For this comparison I took 6 crystals of two elements and calculated their electronic permittivity, density, volume per atom and maximum zone-centre phonon frequency without LO shift with PBEsol, using VASP 6.6.1.

```
crystal           electronic relative permittivity  density (g/cm³)  volume per atom (Å³)  max. phonon at Γ, no LO shift (cm⁻¹)
AgH (wurtzite)                              10.767              8.3                 10.85                               1008.66
BaTe (rock salt)                             6.351              5.2                 42.30                                 95.74
Ga2O3 (C2/c)                                 3.498              4.8                 13.01                                756.97
GeO2 (P4_32_12)                              2.959              3.9                 14.86                                907.70
Rb2S (P6_3/mmc)                              3.932              3.5                 31.72                                172.52
CO2 (C2)                                     2.800              2.6                  9.22                               1291.14
```

I see a general tendency for the electronic permittivity to be higher when the density is higher. It is a tendency, not a law. The rule does not hold for Ga2O3 compared with Rb2S. Its density is higher (4.8 g/cm³ versus 3.5 g/cm³), but its electronic permittivity is lower (3.498 versus 3.932). Averaging the electronic permittivity gives 3.086 for the 3 crystals that contain oxygen and 7.017 for all the others.